For 10 crystals of space group I4_1/a we calculated the minimum direct gaps with SCAN in VASP, and the results are gathered in the table below. Structure relaxation was done separately with PBEsol before the calculations shown here. The mean atomic mass is not a result of the calculations but follows directly from the chemical formula.

\begin{tabular}{lrr}
\hline
crystal & mean atomic mass (u) & minimum direct gap (eV) \\
\hline
LuVO4 & 48 & 2.8 \\
RbTcO4 & 41 & 3.8 \\
ZrGeO4 & 38 & 4.6 \\
ZrSiO4 & 31 & 4.9 \\
AgTcO4 & 45 & 1.7 \\
CaMoO4 & 33 & 3.7 \\
HfGeO4 & 53 & 5.0 \\
ZrHfO4 & 56 & 4.8 \\
LaNbO4 & 49 & 4.7 \\
KTcO4 & 33 & 3.7 \\
\hline
\end{tabular}

In this table the mean atomic mass and the minimum direct gap show no clear relation to each other. The 3 crystals that contain technetium have a mean minimum direct gap of 3.1 eV, while the others average 4.4 eV. HfGeO4 shows the largest minimum direct gap in this set, 5.0 eV, and AgTcO4 the smallest, 1.7 eV.